All 17 point defects in crystals that contain tin in the table were run through VASP with r2SCAN to obtain their change in volume per atom, distance to the site's neighbours and density of states near the Fermi level.

```
crystal,crystal structure,defect,change in volume (%),mean distance to neighbours (Å),DOS within 0.4 eV of the Fermi level (states/eV per atom)
Ge2Sn,P3m1,"Al-doped, cell of 24 atoms",0.3,2.620,0.13
AuSn,NiAs type,"Ti-doped, cell of 32 atoms",-1.0,2.799,0.38
Cu5AuSn2,Amm2,12.5% As,-0.9,2.782,0.25
Ti3Sn,P6_3/mmc,"Pb-doped, cell of 24 atoms",0.5,2.973,1.11
Si6GeSn4C,Pm,16.7% Al,-0.2,2.483,0.19
Cu3Au3Sn5Bi,P3m1,11.1% Ag,0.0,2.868,0.35
CuAg5Sn2,Pm,25% Cd,-1.3,2.943,0.28
Si4Ge3Sn,P3m1,25% Al,3.4,2.473,0.23
Sn,I4/mmm,12.5% Pb,2.4,3.335,0.53
Si2GeSn,P3m1,12.5% Bi,0.7,2.687,0.12
NaSn5,P-42_1m,"Sb-doped, cell of 24 atoms",0.0,3.388,0.22
Si5Ge4Sn,R3m,8.33% Sb,1.6,2.606,0.17
Li2ZnPd4Sn,R-3m,"Ag-doped, cell of 32 atoms",1.3,2.742,0.35
SiGeSn2,R3m,14.3% Sb,2.4,2.792,0.19
YSn3,Cu3Au type,12.5% Hf,-0.9,3.241,0.48
Si3GeSnC3,Pm,8.33% B,0.7,2.005,0.06
Nb2SnC,P6_3/mmc,12.5% Sb,0.2,3.118,0.46
```

Crystals with a higher density of states near the Fermi level tend to have a larger distance to the site's neighbours as well, though not in every case. An exception is Ti-doped AuSn against Sb-doped NaSn5. Its density of states near the Fermi level is higher (0.38 states/eV per atom against 0.22 states/eV per atom), yet its distance to the site's neighbours is smaller (2.799 Å against 3.388 Å). Those that contain germanium, 7 in number, average a distance to the site's neighbours of 2.524 Å. For the other crystals the mean is 3.019 Å. Sb-doped NaSn5 has the largest distance to the site's neighbours of the set, 3.388 Å, while the smallest distance to the site's neighbours is that of Si3GeSnC3 with 8.33% B, 2.005 Å.